### Data: minimum direct gap, ionisation energy and electron affinity of films that contain magnesium

For each of 14 films that contain magnesium, the table gives minimum direct gap, ionisation energy and electron affinity. These are WC results obtained with GPAW. Structures: relaxed with r2SCAN prior to these calculations.

```
crystal             crystal structure    film  minimum direct gap (eV)  ionisation energy (eV)  electron affinity (eV)
MgS(10-10)                   wurtzite   7.0 Å                    3.298                   6.541                   3.305
MgZn2Te3(100)                    Imm2   4.4 Å                    2.771                   5.587                   2.816
MgGeO3(001)                      Pnma   5.0 Å                    2.479                   6.173                   3.847
MgZnSeS(11-20)                   P3m1  10.0 Å                    2.420                   6.037                   3.616
MgHgTeSe(11-20)                   R3m   4.4 Å                    2.088                   5.658                   3.570
MgBeHgS3(11-20)                  P3m1   5.8 Å                    2.084                   5.861                   3.776
MgZnO2(010)                    Pmc2_1  16.8 Å                    1.665                   5.053                   3.389
Mg3Zn2CdTe6(10-10)               P31m  20.1 Å                    1.654                   5.511                   3.857
MgS2(11-20)                      R-3m   9.8 Å                    1.219                   4.962                   3.934
MgHg2Te3(100)                   I-4m2   9.2 Å                    1.025                   5.186                   4.161
Mg2Ge(111)               antifluorite   7.3 Å                    0.684                   3.321                   2.736
BaMgSi(100)                    P4/nmm   4.6 Å                    0.553                   1.988                   1.576
Mg2Si(110)               antifluorite  11.2 Å                    0.382                   3.934                   3.736
MgPbSe2(11-20)                   R-3m   6.1 Å                    0.181                   4.441                   4.259
```

Minimum direct gap and ionisation energy tend to rise together: where minimum direct gap is larger, ionisation energy is mostly higher. One exception: MgZn2Te3(100), with minimum direct gap 2.771 eV, has an ionisation energy of 5.587 eV, while MgZnSeS(11-20), with minimum direct gap 2.420 eV, has 6.037 eV. So MgZn2Te3(100) has the larger minimum direct gap but its ionisation energy is lower. MgS(10-10) has the largest minimum direct gap in the table (3.298 eV), MgPbSe2(11-20) the smallest (0.181 eV). Of the crystals listed, 4 contain sulfur. Their mean minimum direct gap is 2.255 eV, against 1.348 eV for the others.